**Table of elastic constant C33 and Young's modulus for crystals of three elements**

This table covers 18 crystals of three elements. For each crystal it gives the elastic constant C33 and Young's modulus. The values come from calculations with PBEsol, run in VASP 6.6.1.

| crystal | structure | C33 (GPa) | Young's modulus (GPa) |
|---|---|---|---|
| B3P2N | P3m1 | 529 | 366.8 |
| Mo2AsP | P-6m2 | 460 | 323.0 |
| SrZrN2 | R-3m | 345 | 282.9 |
| SiSnC2 | P6_3mc | 417 | 280.3 |
| Ti2BrN | P-6m2 | 297 | 241.8 |
| HfGeS | P4/nmm | 276 | 225.7 |
| NiPt2Sn | P4/mmm | 312 | 217.8 |
| NiAg2Rh | P4/mmm | 204 | 155.9 |
| CdPtS2 | P4/mmm | 238 | 107.1 |
| GeSn2S3 | P-3m1 | 97 | 95.9 |
| SiGe3Sn2 | P3m1 | 124 | 91.2 |
| Cd2SeS | P4/mmm | 134 | 89.7 |
| Ga2BiP | I-42d | 89 | 86.3 |
| GeSnO2 | P4mm | 47 | 70.7 |
| AlAsO4 | P3_221 | 84 | 56.9 |
| InAuS2 | R-3m | 247 | 41.7 |
| AlAgSe2 | R-3m | 234 | 41.4 |
| Na3PSe4 | P-42_1c | 37 | 25.1 |

As a rule, a higher elastic constant C33 goes with a higher Young's modulus in this table. InAuS2 and GeSn2S3 form an exception. InAuS2 has the higher elastic constant C33 of the two, with 247 GPa against 97 GPa. Its Young's modulus, however, is lower, with 41.7 GPa against 95.9 GPa. The mean elastic constant C33 is 390 GPa for the 3 crystals that contain nitrogen. It is 200 GPa for all other crystals.